## Calculated formation energy, density and mean nearest-neighbour distance for crystals of space group P4/mmm

For 12 crystals of space group P4/mmm, the formation energy, density and mean nearest-neighbour distance were calculated with SevenNet-l3i5 using SevenNet, and the results are given below. The mean atomic mass is taken from the formula, so it is not an output of the calculations.

| crystal | mean atomic mass (u) | formation energy (eV/atom) | density (g/cm³) | mean nearest-neighbour distance (Å) |
|---|---|---|---|---|
| Ta2MnFe | 118.17 | −0.237 | 13.965 | 2.62 |
| La6ZnPbC2 | 113.01 | −0.316 | 6.539 | 2.83 |
| BaCa2PbO | 88.14 | −1.406 | 5.344 | 2.76 |
| ZrTaC2 | 74.05 | −0.745 | 10.171 | 2.28 |
| TaAl5CuW | 70.41 | −0.186 | 7.770 | 2.67 |
| Cs2TaNbO6 | 63.57 | −2.275 | 7.344 | 2.24 |
| SrCaTa2O6 | 58.56 | −2.812 | 7.345 | 2.19 |
| Al2NiRh | 53.89 | −0.866 | 6.878 | 2.57 |
| CsZr2InO6 | 52.62 | −2.270 | 5.867 | 2.25 |
| LaAl2BiO6 | 49.78 | −2.664 | 7.506 | 2.06 |
| CaCuS2 | 41.94 | −0.995 | 3.472 | 2.48 |
| RbLaTi2O6 | 41.61 | −3.007 | 5.544 | 2.13 |

Among these crystals, the formation energy is highest for TaAl5CuW (−0.186 eV/atom) and lowest for RbLaTi2O6 (−3.007 eV/atom). The formation energy and the mean nearest-neighbour distance tend to rise together: a higher formation energy usually goes with a larger mean nearest-neighbour distance. The tendency does not hold for ZrTaC2 and BaCa2PbO. Although the formation energy of ZrTaC2 is higher (−0.745 eV/atom against −1.406 eV/atom), its mean nearest-neighbour distance is smaller (2.28 Å against 2.76 Å). TaAl5CuW and La6ZnPbC2 form another exception: TaAl5CuW has the higher formation energy (−0.186 eV/atom against −0.316 eV/atom), but its mean nearest-neighbour distance of 2.67 Å is smaller than the 2.83 Å of La6ZnPbC2. For the 6 crystals that contain oxygen, the mean formation energy comes to −2.406 eV/atom. The remaining crystals have a mean of −0.557 eV/atom.